## Results for crystals of the NiAs type: density and lattice parameter a

The values below are density and lattice parameter a of 13 crystals of the NiAs type, computed with MACE-MPA-0 as implemented in MACE. The mean atomic mass is not a calculated result but follows from the formula.

```
crystal  density (g/cm³)  a (Å)  mean atomic mass (u)
CaTe                4.19   4.48                  83.8
MnS                 4.26   3.60                  43.5
ScAs                4.63   3.86                  59.9
VP                  5.16   3.15                  41.0
NiP                 5.92   3.46                  44.8
CoS                 6.13   3.37                  45.5
LaI                 6.61   3.98                 132.9
CrN                 6.67   2.75                  33.0
TiTe                6.78   3.70                  87.7
CrSb                6.80   4.01                  86.9
NbRu                8.91   3.89                  97.0
RuAs                9.09   3.60                  88.0
ZnAu               11.44   3.95                 131.2
```

- The lattice parameter a ranges from 2.75 Å for CrN to 4.48 Å for CaTe.
- Where the mean atomic mass is higher, the lattice parameter a is usually larger too.
- NbRu has a higher mean atomic mass than CaTe (97.0 u against 83.8 u), yet its lattice parameter a is smaller: 3.89 Å against 4.48 Å.